The volume per atom and formation energy given here for 9 crystals of three elements were obtained by calculation, using PBE+D3(BJ) as implemented in GPAW.

| crystal | volume per atom (Å³) | formation energy (eV/atom) |
|---|---|---|
| NaLi2F3 (Immm) | 9.7 | −2.89 |
| GaInAs2 (P3m1) | 25.7 | −0.21 |
| TaAlSe4 (P-6m2) | 20.9 | −0.58 |
| HfWS4 (P-3m1) | 19.3 | −1.14 |
| Ti2Sn3S10 (C2/m) | 20.9 | −0.87 |
| SnSeS (R3m) | 22.5 | −0.22 |
| WTeS (P-6m2) | 20.4 | −0.45 |
| ZrHfS4 (C2/m) | 21.7 | −1.70 |
| WMo3S8 (Cm) | 17.2 | −1.01 |

Looking at the volume per atom and the formation energy side by side, the two tend to rise together. Compare ZrHfS4 with WTeS. Although ZrHfS4 has the larger volume per atom (21.7 Å³, against 20.4 Å³ for WTeS), its formation energy of −1.70 eV/atom is lower than the −0.45 eV/atom of WTeS. Of all crystals in the table, GaInAs2 has the largest volume per atom (25.7 Å³) and NaLi2F3 the smallest (9.7 Å³).